Below you will find 7 crystals that contain silicon with their minimum direct gap, mean nearest-neighbour distance and minimum optical phonon frequency, all of them computed with PBEsol in the unnamed plane-wave code.

| crystal | structure | minimum direct gap (eV) | mean nearest-neighbour distance (Å) | min. optical phonon at Γ (cm⁻¹) |
|---|---|---|---|---|
| SiGe5 | Imm2 | 0.47 | 2.418 | 76.00 |
| OsSi | P2_13 | 0.56 | 2.376 | 120.40 |
| Zr2SiGeO8 | I-4 | 4.23 | 1.789 | 157.67 |
| SiC | wurtzite | 3.86 | 1.883 | 253.25 |
| GaCuSiSe4 | I-4 | 1.42 | 2.331 | 72.59 |
| SiGeSnPbO8 | Imm2 | 0.48 | 1.871 | 65.76 |
| SiGe5N8 | Pm | 2.47 | 1.807 | 108.03 |

Looking down the columns, the crystals with the larger mean nearest-neighbour distance usually have the smaller minimum direct gap. Compare GaCuSiSe4 and SiGeSnPbO8: the mean nearest-neighbour distance is larger for GaCuSiSe4 (2.331 Å, against 1.871 Å), but the minimum direct gap is larger (1.42 eV, against 0.48 eV). SiC and SiGeSnPbO8 have nearly the same mean nearest-neighbour distance (1.883 Å and 1.871 Å), but clearly different minimum direct gaps: 3.86 eV against 0.48 eV.